Crystals that contain antimony, minimum direct gap, volume per atom and formation energy

Values for minimum direct gap, volume per atom and formation energy of 11 crystals that contain antimony come from LDA calculations run in VASP. The mean atomic mass is not a computed result, it follows from the formula.

| crystal | minimum direct gap (eV) | mean atomic mass (u) | volume per atom (Å³) | formation energy (eV/atom) |
|---|---|---|---|---|
| Sb2TeSeS (R3m) | 0.3 | 96.43 | 26.204 | -0.19 |
| AlGa4Sb5 (R3m) | 0.2 | 91.47 | 28.005 | -0.12 |
| ScSbTeSe2 (R3m) | 0.6 | 90.45 | 25.468 | -0.81 |
| Zn4Si3GeSb8 (P-4) | 0.3 | 87.03 | 26.766 | 0.05 |
| K5AuSbP (P6_3mc) | 0.7 | 68.15 | 33.080 | -0.45 |
| Al3Sb2P (I-4m2) | 0.8 | 59.24 | 25.623 | -0.24 |
| LaSbO4 (Cmc2_1) | 2.6 | 54.11 | 13.256 | -2.74 |
| B3SbAs2 (Imm2) | 1.3 | 50.67 | 14.710 | 0.14 |
| VSbC2 (R3m) | 0.9 | 49.18 | 16.035 | 0.85 |
| NbIn2SbO8 (P2) | 2.7 | 47.69 | 11.808 | -2.27 |
| K2TaSbO6 (P4/mmm) | 1.6 | 47.69 | 12.342 | -2.50 |

The mean atomic mass and the minimum direct gap tend to move in opposite directions: higher mean atomic mass, smaller minimum direct gap. LaSbO4 breaks the pattern relative to VSbC2, with a higher mean atomic mass (54.11 u vs 49.18 u) but a larger minimum direct gap (2.6 eV vs 0.9 eV). Mean minimum direct gap: 2.3 eV for the 3 crystals that contain oxygen, 0.6 eV for the others. At 2.7 eV, the minimum direct gap of NbIn2SbO8 is the largest here. The minimum direct gap of AlGa4Sb5, 0.2 eV, is the smallest.